Calculations with CHGNet 0.3.0 in the chgnet package gave the elastic constant C13, elastic constant C12 and volume per atom of the 8 crystals that contain sodium listed here. The mean atomic mass was not a result of the calculations. It followed directly from the formula.

| crystal | structure | mean atomic mass (u) | C13 (GPa) | C12 (GPa) | volume per atom (Å³) |
|---|---|---|---|---|---|
| Na3Sb | P6_3/mmc | 47.68 | 3.05 | 21.9 | 30.37 |
| Na3As | P6_3/mmc | 35.97 | 7.07 | 19.9 | 25.63 |
| Na3P | P6_3/mmc | 24.99 | 15.37 | 28.2 | 23.60 |
| NaCrS2 | P-3m1 | 34.78 | 24.61 | 30.6 | 18.15 |
| NaSbO3 | R-3 | 38.55 | 29.22 | 66.5 | 13.57 |
| NaTiAgWO6 | R3 | 45.86 | 62.09 | 76.5 | 11.90 |
| Na2VOsO6 | R-3 | 38.31 | 82.83 | 89.3 | 10.99 |
| Na2TaOsO6 | R-3 | 51.32 | 83.17 | 72.8 | 11.85 |

The highest elastic constant C12 was found for Na2VOsO6, at 89.3 GPa. The lowest elastic constant C12 belonged to Na3As, at 19.9 GPa. As a tendency, the volume per atom was smaller for crystals with a higher elastic constant C12. Na3Sb was an exception when compared with Na3As. Its elastic constant C12 was higher, 21.9 GPa against 19.9 GPa, and yet its volume per atom was larger, 30.37 Å³ against 25.63 Å³. For Na3P 28.2 GPa, Na3As 19.9 GPa, Na3Sb 21.9 GPa, in which one element moved down its group, the elastic constant C12 did not follow a single direction. Averaged over the 4 crystals that contain oxygen, the elastic constant C12 was 76.3 GPa. For the remaining crystals the mean was 25.1 GPa.